# Band gaps of crystals that contain gallium

We calculated band gaps for 11 crystals that contain gallium with PW91, using Quantum ESPRESSO. The table gives the results. All structures had been relaxed with PBEsol before these calculations. Mean atomic masses are taken from the formulas, not from the calculations.

```json
[
  {"crystal": "La2Al3Ga3Pd2Pt2 (P-3m1)", "mean atomic mass (u)": 97.58, "band gap (eV)": 0.00},
  {"crystal": "AlGaInSb3 (P3m1)", "mean atomic mass (u)": 96.13, "band gap (eV)": 0.00},
  {"crystal": "GaSb (zinc blende)", "mean atomic mass (u)": 95.74, "band gap (eV)": 0.00},
  {"crystal": "Ga5SbAs6 (P3m1)", "mean atomic mass (u)": 76.66, "band gap (eV)": 0.00},
  {"crystal": "Ga7Sb4P3 (R3m)", "mean atomic mass (u)": 76.29, "band gap (eV)": 0.00},
  {"crystal": "Ga2AsP (R3m)", "mean atomic mass (u)": 61.34, "band gap (eV)": 0.96},
  {"crystal": "Al2GaAs3 (Imm2)", "mean atomic mass (u)": 58.08, "band gap (eV)": 1.38},
  {"crystal": "Al2GaAs2P (Cm)", "mean atomic mass (u)": 50.75, "band gap (eV)": 1.43},
  {"crystal": "GaB2SbN2 (Cm)", "mean atomic mass (u)": 40.19, "band gap (eV)": 0.18},
  {"crystal": "Al2GaP3 (I-4m2)", "mean atomic mass (u)": 36.10, "band gap (eV)": 1.60},
  {"crystal": "Al5GaN6 (C2/m)", "mean atomic mass (u)": 24.06, "band gap (eV)": 3.37}
]
```

In most cases, the band gap decreases as the mean atomic mass increases. The trend does not hold for Al2GaAs3 and GaB2SbN2. With 58.08 u against 40.19 u, the mean atomic mass of Al2GaAs3 is higher, while its band gap, 1.38 eV against 0.18 eV, is larger. Averaged over the 5 crystals that contain antimony, the band gap is 0.04 eV. For the rest it is 1.46 eV.